This table holds calculated values of the maximum zone-centre phonon frequency without LO shift, volume per atom and band gap for 13 crystals of two elements, obtained with PBE+D3(BJ) in VASP.

| crystal | max. phonon at Γ, no LO shift (cm⁻¹) | volume per atom (Å³) | band gap (eV) |
|---|---|---|---|
| SiO2 (rutile) | 927.2 | 7.9 | 5.3 |
| CdO (P4/nmm) | 445.6 | 13.9 | 0.0 |
| ZnS (rock salt) | 113.6 | 16.0 | 0.0 |
| GaAg (WC type) | 192.1 | 16.8 | 0.0 |
| PtS2 (CdI2 type) | 331.6 | 17.3 | 0.0 |
| BeCl2 (CdI2 type) | 529.5 | 17.3 | 5.8 |
| ZnSe (rock salt) | 86.0 | 18.5 | 0.0 |
| HfS3 (P2_1/m) | 506.4 | 19.8 | 1.0 |
| BaO (P4/nmm) | 297.5 | 20.3 | 3.5 |
| NiBr2 (R-3m) | 203.9 | 23.1 | 0.6 |
| ZrCl4 (P2/c) | 396.4 | 27.6 | 3.6 |
| SnTe2 (CdI2 type) | 146.3 | 30.3 | 0.0 |
| CaBr2 (rutile) | 206.0 | 33.1 | 4.4 |

The maximum zone-centre phonon frequency without LO shift is highest for SiO2, at 927.2 cm⁻¹, and lowest for ZnSe, at 86.0 cm⁻¹. In most cases, a crystal with a larger band gap also has a higher maximum zone-centre phonon frequency without LO shift. Compared with CdO, CaBr2 has a larger band gap, 4.4 eV against 0.0 eV, but a maximum zone-centre phonon frequency without LO shift that is lower, 206.0 cm⁻¹ against 445.6 cm⁻¹. The 3 crystals that contain oxygen have a mean maximum zone-centre phonon frequency without LO shift of 556.8 cm⁻¹, the others a mean of 271.2 cm⁻¹.

Measured band gaps are usually larger than those that PBE+D3(BJ) gives.